A comparison of maximum atomic spin moment and surface energy across films with (110) faces

Calculations with PBEsol in Quantum ESPRESSO provide the maximum atomic spin moment and surface energy of 9 films with (110) faces, which are set out in the table below.

| crystal | crystal structure | film | max. spin moment of an atom (μB) | surface energy (J/m²) |
|---|---|---|---|---|
| Co3IrRu(110) | I4mm | 3.7 Å | 1.9 | 3.0 |
| Fe(110) | bcc | 3.9 Å | 2.6 | 2.8 |
| MnNi2Ge(110) | Heusler | 6.1 Å | 3.6 | 1.6 |
| MnCo2Si(110) | Heusler | 5.9 Å | 3.1 | 2.5 |
| Fe3Co2Ni(110) | P4/mmm | 4.0 Å | 2.9 | 2.4 |
| Fe5Co2(110) | C2/m | 7.7 Å | 2.7 | 3.0 |
| Mn2ZnNi(110) | P4/mmm | 8.2 Å | 3.5 | 1.8 |
| ScTaFeRu(110) | P4mm | 4.4 Å | 1.6 | 2.4 |
| GaFe2Co3(110) | P4/mmm | 4.0 Å | 2.8 | 2.2 |

Looking across the table, the maximum atomic spin moment is mostly smaller where the surface energy is higher, even if this does not hold for every pair of crystals. The comparison between Fe5Co2(110) and ScTaFeRu(110) does not fit this picture. The surface energy of Fe5Co2(110) is 3.0 J/m², higher than the 2.4 J/m² of ScTaFeRu(110), but the maximum atomic spin moment of Fe5Co2(110) is larger, at 2.7 μB compared with 1.6 μB. Of all the crystals listed, MnNi2Ge(110) shows the largest maximum atomic spin moment (3.6 μB), while the smallest maximum atomic spin moment belongs to ScTaFeRu(110) (1.6 μB).